**Maximum gap near the Fermi level, distance to the site's neighbours and change in volume per atom of point defects in crystals that contain yttrium: calculated values**

This table contains 16 point defects in crystals that contain yttrium. For each, the maximum gap near the Fermi level, distance to the site's neighbours and change in volume per atom were calculated with PBEsol in VASP.

| crystal | crystal structure | defect | max. gap near the Fermi level (eV) | mean distance to neighbours (Å) | change in volume (%) |
|---|---|---|---|---|---|
| YClO | P4/nmm | Se-doped, −1.5% biaxial strain in the (001) plane, cell of 24 atoms | 3.75 | 3.311 | 2.239 |
| CaY2Te2Se2 | P2/m | Bi-doped, cell of 28 atoms | 0.24 | 3.073 | 1.875 |
| YScO3 | R3c | 8.33% Cl | 4.07 | 2.674 | 6.794 |
| Y2GaN3 | P3m1 | S-doped, cell of 24 atoms | 0.47 | 2.664 | 3.586 |
| YH3O3 | P6_3 | La-doped, cell of 28 atoms | 3.96 | 2.568 | 4.184 |
| LaYO3 | P-3m1 | 16.7% Ba | 3.97 | 2.567 | 3.487 |
| LaY2AlO6 | R3 | Sr-doped, cell of 30 atoms | 3.94 | 2.489 | 0.634 |
| Y2Sc3GaN6 | P3m1 | Sr-doped, cell of 48 atoms | 0.26 | 2.475 | 0.896 |
| YScIn2N4 | Pm | 12.5% C | 0.59 | 2.349 | 1.371 |
| Y2Sc2InN5 | R3m | Sn-doped, cell of 40 atoms | 0.41 | 2.266 | −0.423 |
| YAgO2 | P6_3/mmc | N-doped, cell of 32 atoms | 2.24 | 2.221 | 0.285 |
| Y2ScGaN4 | R-3m | Al-doped, cell of 32 atoms | 0.69 | 2.198 | −0.669 |
| YBi2ClO4 | P4/mmm | 25% Cd | 1.46 | 2.172 | −0.558 |
| YScAl4N6 | Cm | C-doped, cell of 36 atoms | 1.67 | 2.026 | 0.855 |
| LuYTa2O8 | C2 | Ir-doped, cell of 24 atoms | 1.46 | 1.935 | −0.025 |
| YAl5N6 | P3m1 | Ge-doped, cell of 36 atoms | 1.82 | 1.895 | 0.844 |

The change in volume per atom is largest for YScO3 with 8.33% Cl, at 6.794 %, and smallest for Al-doped Y2ScGaN4, at −0.669 %. Across the table, the change in volume per atom mostly increases with the distance to the site's neighbours. Compared with C-doped YScAl4N6, Sn-doped Y2Sc2InN5 has a larger distance to the site's neighbours (2.266 Å against 2.026 Å) but a change in volume per atom that is smaller (−0.423 % against 0.855 %). This pair runs against the tendency. The distance to the site's neighbours of YScO3 with 8.33% Cl, 2.674 Å, is close to that of S-doped Y2GaN3, 2.664 Å. Their changes in volume per atom differ clearly: 6.794 % against 3.586 %.